# Calculated density and mean nearest-neighbour distance of crystals of the Cu3Au type

The following table gives the density and mean nearest-neighbour distance of 9 crystals of the Cu3Au type, as calculated with PET-OMat-S in UPET. The mean atomic mass given in the table was not a result of the calculations but followed directly from the chemical formula.

\begin{tabular}{lrrr}
\hline
crystal & density (g/cm³) & mean nearest-neighbour distance (Å) & mean atomic mass (u) \\
\hline
LiIn3 & 6.086 & 3.236 & 87.8 \\
Fe3Sb & 8.800 & 2.682 & 72.3 \\
Nb3Si & 7.466 & 2.889 & 76.7 \\
Co3Ni & 9.032 & 2.483 & 58.9 \\
Li3Fe & 2.055 & 2.798 & 19.2 \\
TaCd3 & 10.802 & 3.043 & 129.5 \\
InFe3 & 8.463 & 2.696 & 70.6 \\
Ag3Sb & 9.376 & 3.032 & 111.3 \\
Al3Au & 7.034 & 2.852 & 69.5 \\
\hline
\end{tabular}

The mean nearest-neighbour distance and the mean atomic mass tended to rise together: where the mean nearest-neighbour distance was larger, the mean atomic mass was usually higher as well. This did not hold for Li3Fe and Fe3Sb. The mean nearest-neighbour distance of Li3Fe, 2.798 Å, exceeded that of Fe3Sb, 2.682 Å, but the mean atomic mass of Li3Fe was lower, at 19.2 u against 72.3 u. The mean nearest-neighbour distance ranged from 2.483 Å for Co3Ni to 3.236 Å for LiIn3.